# Band gaps of crystals of space group Cmmm that contain fluorine

Here are 9 crystals of space group Cmmm that contain fluorine, with their band gaps as calculated with HSE06@PBE using GPAW 26.7.0. These values rest on structures that had already been relaxed with a different method, PBEsol. Of all the numbers in the table, only the mean atomic mass is fixed by the formula instead of calculated.

```
crystal,mean atomic mass (u),band gap (eV)
AgBiF4,65.5,3.409
KAlF4,23.7,8.968
BeCdF4,32.9,5.967
MgZnF4,27.6,7.484
AgSbF4,50.9,2.821
AgAsF4,43.1,2.992
Rb2YTe2F,89.0,1.688
AgPF4,35.8,2.448
Na2YTe2F,68.2,1.697
```

By and large, the higher the mean atomic mass, the smaller the band gap. Not every pair fits. With a mean atomic mass of 65.5 u, AgBiF4 is ahead of AgPF4 at 35.8 u, but its band gap of 3.409 eV is larger than the 2.448 eV of AgPF4. Consider AgPF4 2.448 eV, AgAsF4 2.992 eV, AgSbF4 2.821 eV, AgBiF4 3.409 eV. One element moves down its group at each step, but the band gap goes up at some steps and down at others.